For 7 nitrogen vacancies in crystals that contain nitrogen, the maximum shift of a host atom and maximum gap near the Fermi level were calculated with r2SCAN in VASP, and the table gathers the results.

```
crystal     crystal structure                                               defect  max. shift of a host atom (Å)  max. gap near the Fermi level (eV)
YSc3Al2N6                P3m1            N vacancy (site 5 of 6), cell of 47 atoms                           0.07                                 0.3
YN                  rock salt                          N vacancy, cell of 31 atoms                           0.08                                 0.5
YSc2N3                   P2/m            N vacancy (site 3 of 4), cell of 23 atoms                           0.12                                 0.7
Sc3AlN4                  C2/m  N vacancy (next to 1 Al and 5 Sc), cell of 31 atoms                           0.12                                 0.5
AlIn2N3                    Cm            N vacancy (site 6 of 6), cell of 35 atoms                           0.35                                 1.6
Al5InN6                    Cm            N vacancy (site 6 of 6), cell of 35 atoms                           0.43                                 2.2
Si2Ge3SnN8                 Pm            N vacancy (site 1 of 8), cell of 27 atoms                           0.61                                 0.7
```

Across the table, maximum shifts of a host atom run from 0.07 Å for the N vacancy in YSc3Al2N6 to 0.61 Å for the N vacancy in Si2Ge3SnN8. Sorting the table by maximum gap near the Fermi level reveals a broad trend: crystals with a larger maximum gap near the Fermi level mostly have a larger maximum shift of a host atom too. One pair that goes against it is the N vacancy in AlIn2N3 and the N vacancy in Si2Ge3SnN8. Although the N vacancy in AlIn2N3 has the larger maximum gap near the Fermi level, 1.6 eV compared with 0.7 eV, its maximum shift of a host atom of 0.35 Å is smaller than the 0.61 Å of the N vacancy in Si2Ge3SnN8. Averaged over the 3 crystals that contain yttrium, the maximum shift of a host atom comes to 0.09 Å. For the others it is 0.38 Å.